For this exercise I calculated the mean nearest-neighbour distance and density of 17 crystals that contain nitrogen with AM05, running VASP 6.6.1, and collected the results in the table below. I did not calculate the mean atomic mass. It comes directly from the chemical formula.

```
crystal    structure  mean nearest-neighbour distance (Å)  mean atomic mass (u)  density (g/cm³)
B2PN            P3m1                                1.687                  16.7             3.19
Ti2CN         P4/mmm                                2.119                  30.4             5.29
YScAl2N4      P4/mmm                                2.136                  30.5             4.62
CrN          WC type                                1.997                  33.0             7.02
ScAl2InN4     P4/mmm                                2.143                  33.7             5.42
CrMoN2         P-3m1                                2.049                  44.0             8.29
Nb6C5N         P-31m                                2.221                  52.6             7.94
Nb3C2N        P6_322                                2.221                  52.8             8.03
Nb4MoC2N3      P-6m2                                2.199                  53.4             8.36
Co3InN         Pm-3m                                2.049                  61.1             9.37
Nb4WC2N3       P-6m2                                2.202                  62.2             9.71
RbYCdN2        P-4m2                                2.474                  63.0             4.51
HfNb2N3        P-3m1                                2.200                  67.7            10.51
Hf2CN         P4/mmm                                2.266                  95.7            13.57
HfTaCN        P4/mmm                                2.226                  96.4            14.40
TaN        NiAs type                                2.218                  97.5            15.32
TaN          WC type                                2.214                  97.5            15.27
```

As a rule, where the density is higher, the mean atomic mass is higher too. Compare CrMoN2 with RbYCdN2: with density values of 8.29 g/cm³ and 4.51 g/cm³, the density of CrMoN2 is higher. Its mean atomic mass, however, is lower, at 44.0 u against 63.0 u.

Why is RbYCdN2 less dense than CrMoN2 when its atoms are heavier? Each atom takes up more space, 23.2 Å³ against 8.8 Å³. Density is mean atomic mass over volume per atom, so the larger volume outweighs the extra mass. If I take only the 3 crystals that contain tantalum, the mean density is 15.00 g/cm³. Without them it is 7.56 g/cm³.